Exercise: volume per atom, bulk modulus, elastic constant C13 and minimum optical phonon frequency for a set of crystals that contain barium

For this exercise, the volume per atom, bulk modulus, elastic constant C13 and minimum optical phonon frequency of 17 crystals that contain barium were calculated with PET-OMAD-S, using UPET 0.3.1, and collected in the table below.

```
crystal     structure  volume per atom (Å³)  bulk modulus (GPa)  C13 (GPa)  min. optical phonon at Γ (cm⁻¹)
BaHfAg2Sb4       P4mm                25.163                59.9      45.22                            40.66
Ba2SnS3         P-3m1                29.288                49.5      39.93                            22.55
BaSrPt2As2      P-3m1                24.290                72.1      37.87                            45.44
BaGaCuP2        I-4m2                19.772                61.3      37.04                            64.55
BaPd2P2        I4/mmm                18.367               104.9      84.94                            61.58
Ba3Si2       P4_32_12                31.956                31.5      22.19                            31.94
Ba2NbInO6      P4/mmm                14.304               141.7      78.81                          −178.86
BaMg2Bi2        P-3m1                33.385                31.9      20.10                            50.76
BaCd2Sb2        P-3m1                31.416                39.8      27.00                            37.90
BaSrHgBi2        P3m1                36.142                30.9      15.61                            51.93
Ba3Lu2S6       I4/mmm                28.203                49.4      30.06                            24.47
Ba2TaInO6      P4/mmm                14.299               144.8      78.96                          −101.03
BaSrSi4         I-4m2                23.410                50.6      25.44                           109.47
BaAlGa          P-6m2                28.865                34.8      19.18                            82.14
Ba2ScVN4         P4mm                15.863               102.5      63.20                            93.64
BaGa3Pt          I4mm                21.363                66.6      59.34                            71.03
BaSrHgP2         P3m1                27.954                42.8      27.79                            54.37
```

The highest minimum optical phonon frequency in the table belonged to BaSrSi4, at 109.47 cm⁻¹, while Ba2NbInO6 had the lowest minimum optical phonon frequency, at −178.86 cm⁻¹. Comparing the columns for minimum optical phonon frequency and elastic constant C13 revealed no clear tendency in either direction. A negative number in the phonon table did not mean a frequency below zero. It stood for an imaginary frequency, which told us that this form of the structure was not stable.